# Band gap and mean nearest-neighbour distance: crystals that contain zinc

This table holds calculated band gap and mean nearest-neighbour distance for 18 crystals that contain zinc. The method is PBEsol, and the program is Quantum ESPRESSO 7.5. Whether all of these crystals can be made is not something these calculations show. Some are known only on paper.

```
crystal              band gap (eV)  mean nearest-neighbour distance (Å)
MgZn2CdSi2O8 (C2/m)           2.23                                 1.80
MnZnO3 (I4/mcm)               0.22                                 1.90
Hf2ZnHgO6 (R32)               1.87                                 2.03
Mg2ZnO3 (I4/mmm)              2.37                                 2.11
Mg6ZnCdO8 (P2/m)              2.70                                 2.11
NaZnHCl2 (Pmmm)               2.18                                 2.29
ZnCd3S4 (Pmm2)                1.13                                 2.42
ZnSe (P6_3mc)                 1.26                                 2.44
Zn2Cd2TeSe3 (Cm)              0.29                                 2.53
SrZn2P2 (P-3m1)               0.71                                 2.55
Mg3ZnSe2S2 (Cmmm)             1.13                                 2.56
Mg6ZnS7 (R-3m)                1.84                                 2.57
NaLaZn2Cd2P4 (Pm)             0.70                                 2.58
Zn4AgPd3 (R-3m)               0.00                                 2.63
Sc2Zn2CdPt (Amm2)             0.00                                 2.68
Zn9Cd (Amm2)                  0.00                                 2.69
TiZn3 (Cu3Au type)            0.00                                 2.72
HfTiZnPd (P4mm)               0.00                                 2.73
```

Crystals with a larger band gap mostly have a smaller mean nearest-neighbour distance. Mg6ZnS7 and MnZnO3 go against this. Mg6ZnS7 has the larger band gap, 1.84 eV to 0.22 eV, while its mean nearest-neighbour distance of 2.57 Å is larger than the 1.90 Å of MnZnO3. The mean nearest-neighbour distance ranges from 1.80 Å for MgZn2CdSi2O8 up to 2.73 Å for HfTiZnPd. The band gap of Hf2ZnHgO6 is 1.87 eV, that of Mg6ZnS7 1.84 eV, close to each other. Yet the mean nearest-neighbour distance is 2.03 Å for Hf2ZnHgO6 and 2.57 Å for Mg6ZnS7.